### On the elastic constant C12, transverse speed of sound and estimated Vickers hardness of crystals that contain indium

We consider here 16 crystals that contain indium, whose elastic constant C12, transverse speed of sound and estimated Vickers hardness were computed with PET-OMAD-S in UPET and are listed in the table that follows.

| crystal | structure | C12 (GPa) | transverse speed of sound (km/s) | estimated Vickers hardness (GPa) |
|---|---|---|---|---|
| AlIn3Sb4 | I-42m | 33.14 | 2.0 | 3 |
| AlGa3InSb5 | R3m | 30.04 | 2.1 | 4 |
| InAs | Pa-3 | 35.95 | 2.0 | 4 |
| GaIn4As5 | R3m | 34.99 | 2.2 | 4 |
| In8As4P3N | R3m | 41.93 | 2.2 | 4 |
| GaIn3As2P2 | P-4m2 | 28.08 | 2.4 | 4 |
| Ga2InAs3 | I-4m2 | 24.98 | 2.4 | 5 |
| GaInP2 | P-4m2 | 32.04 | 2.8 | 5 |
| In2PN | P3m1 | 57.60 | 2.5 | 5 |
| Al3InP4 | R3m | 52.82 | 3.5 | 6 |
| In4PN3 | P-43m | 90.21 | 2.5 | 6 |
| Al2Ga3InP6 | P3m1 | 54.85 | 3.3 | 6 |
| GaInN2 | R3m | 96.71 | 3.2 | 10 |
| AlGaIn2N4 | P-42m | 129.48 | 3.5 | 11 |
| AlGa3In2N6 | P3m1 | 110.03 | 3.6 | 12 |
| Al2GaInN4 | P-42m | 131.05 | 4.1 | 13 |

At 131.05 GPa, the elastic constant C12 of Al2GaInN4 is the highest in the table, whereas that of Ga2InAs3, at 24.98 GPa, is the lowest. A higher estimated Vickers hardness tends to accompany a higher elastic constant C12 in this table. Compare Ga2InAs3 with AlIn3Sb4: the estimated Vickers hardness is higher for Ga2InAs3 (5 GPa, against 3 GPa), whereas the elastic constant C12 is lower (24.98 GPa, against 33.14 GPa). Likewise, GaInP2 has a higher estimated Vickers hardness than In8As4P3N (5 GPa and 4 GPa respectively), but the elastic constant C12 of GaInP2, at 32.04 GPa, is lower than that of In8As4P3N, at 41.93 GPa. The 7 crystals that contain nitrogen have a mean elastic constant C12 of 93.86 GPa, the remainder one of 36.32 GPa.